# Computed minimum direct gaps of crystals of three elements

We calculated minimum direct gaps for 18 crystals of three elements. The method was LAK. The program was VASP. The results are listed below. The structures used here come from an earlier relaxation with PBE. The mean atomic mass is not a result of the calculations. It follows from the formula.

```
crystal   structure  mean atomic mass (u)  minimum direct gap (eV)
Al3GaO6          R3                 24.67                      5.7
SiGeO4       C222_1                 27.45                      4.7
Al3InO6          Cm                 29.18                      3.5
Mg3ZnS4       Pm-3m                 33.32                      1.2
MgNb2O6    P4_2/mnm                 34.01                      2.6
La2Ti2O7     Cmc2_1                 44.14                      3.7
TiWO5          Pmma                 44.53                      1.0
HfTiO4        P-4m2                 48.39                      3.0
HfTiO4      P-42_1m                 48.39                      2.9
AlInP2          R3m                 50.94                      2.5
CdSnO3          R32                 55.82                      1.4
Hf2SiN4       I-42d                 63.01                      2.4
HfWO5            Pc                 63.19                      1.4
Zn3Cd5S8         Cm                 63.42                      2.1
LiInBr2      P4/mmm                 70.39                      2.1
HfSnS4          I-4                 70.91                      2.3
In5AsP4        Imm2                 77.29                      1.1
SnPb2S3       P-3m1                104.88                      0.7
```

The minimum direct gap ranges from 0.7 eV for SnPb2S3 to 5.7 eV for Al3GaO6. A higher mean atomic mass tends to go with a smaller minimum direct gap. HfSnS4 and TiWO5 run against this tendency. The mean atomic mass of HfSnS4 is higher, at 70.91 u against 44.53 u. Yet its minimum direct gap is larger, at 2.3 eV against 1.0 eV. The 3 crystals that contain aluminium have a mean minimum direct gap of 3.9 eV. The others have a mean of 2.2 eV. La2Ti2O7 and TiWO5 have nearly the same mean atomic mass, 44.14 u and 44.53 u. Their minimum direct gaps differ clearly, at 3.7 eV and 1.0 eV.